For 13 crystals of space group I-4, the band gaps were calculated with HSE06 in VASP and collected in the table below. Before these calculations, all structures were relaxed with r2SCAN. No calculation was needed for the mean atomic mass, which followed from the formula.

| crystal | band gap (eV) | mean atomic mass (u) |
|---|---|---|
| Zn2SiSnBi4 | 0.00 | 139.2 |
| CuAgHgSnSe4 | 0.33 | 100.8 |
| In2CdSe4 | 1.88 | 94.0 |
| CuAg2AsS4 | 1.40 | 60.3 |
| Hg2GeSnAs4 | 0.00 | 111.5 |
| Mg2SiGeP4 | 2.12 | 34.2 |
| Mg4BeSe5 | 3.75 | 50.1 |
| ZnCuAgSnS4 | 1.14 | 60.5 |
| InAg2BSe4 | 1.53 | 82.2 |
| Zn2SiGeSb4 | 0.72 | 89.8 |
| CuAuRe2O8 | 1.89 | 63.4 |
| ScAlCuAgS4 | 2.76 | 46.4 |
| InCu2BS4 | 2.48 | 47.6 |

In most pairs of crystals, the one with the larger band gap had the lower mean atomic mass. An example that did not follow was In2CdSe4 against ZnCuAgSnS4. The band gap was 1.88 eV for In2CdSe4 and 1.14 eV for ZnCuAgSnS4, yet the mean atomic mass of In2CdSe4 (94.0 u) was higher than that of ZnCuAgSnS4 (60.5 u). Averaged over the 4 crystals that contain tin, the band gap was 0.37 eV. For the remaining crystals the mean was 2.06 eV.